Computed mean nearest-neighbour distance and surface energy for a set of films that contain germanium

This data set lists the mean nearest-neighbour distance and surface energy of 6 films that contain germanium, all calculated with PET-OMat-S in UPET.

| crystal | crystal structure | film | mean nearest-neighbour distance (Å) | surface energy (J/m²) |
|---|---|---|---|---|
| Zr2Si3Ge(001) | C2/m | 22.3 Å | 2.5888 | 1.353 |
| PtGe2(010) | Pnnm | 9.3 Å | 2.5173 | 0.923 |
| SiGeC(11-20) | P3m1 | 8.2 Å | 1.9756 | 0.910 |
| Ge5C(100) | Imm2 | 5.7 Å | 2.1500 | 0.856 |
| ZrGeO4(001) | I4_1/a | 10.5 Å | 1.8504 | 0.846 |
| Ge2Sb2Te5(010) | Cm | 12.2 Å | 2.8235 | 0.071 |

Of all entries, Ge2Sb2Te5(010) has the largest mean nearest-neighbour distance, at 2.8235 Å, while ZrGeO4(001) has the smallest mean nearest-neighbour distance, at 1.8504 Å. There is no evident connection between the surface energy and the mean nearest-neighbour distance of the crystals listed here. A close match in surface energy does not imply a close match in mean nearest-neighbour distance, as the comparison of PtGe2(010) and SiGeC(11-20) shows: their surface energies are 0.923 J/m² and 0.910 J/m², their mean nearest-neighbour distances 2.5173 Å and 1.9756 Å.